For 8 crystals of space group P6_3mc that contain carbon, we calculated the density and lattice parameter a with TPSS, using VASP, and the results are collected in the table below. The mean atomic mass in the table is not a calculated result, but follows directly from the chemical formula.

| crystal | density (g/cm³) | mean atomic mass (u) | a (Å) |
|---|---|---|---|
| GePb3C2 | 8.4 | 119.7 | 3.958 |
| HfSiC2 | 7.3 | 57.6 | 3.362 |
| HfSi2C3 | 6.2 | 45.1 | 3.219 |
| NbSiC2 | 4.8 | 36.3 | 3.199 |
| Si3GeC2 | 3.8 | 30.2 | 3.218 |
| TiSiC2 | 3.5 | 25.0 | 3.186 |
| TiSi2C3 | 3.4 | 23.3 | 3.151 |
| SiC | 3.2 | 20.0 | 3.084 |

Of all the entries, GePb3C2 reaches the largest lattice parameter a, 3.958 Å, whereas SiC shows the smallest, 3.084 Å. As a rule, though not without exceptions, a larger lattice parameter a goes along with a higher density in this set.

The trend does not hold for Si3GeC2 and NbSiC2. Although the lattice parameter a of Si3GeC2, 3.218 Å, is larger than that of NbSiC2, 3.199 Å, its density is lower, at 3.8 g/cm³ against 4.8 g/cm³. HfSi2C3 and Si3GeC2 have nearly the same lattice parameter a (3.219 Å and 3.218 Å), but their density differs clearly, at 6.2 g/cm³ and 3.8 g/cm³.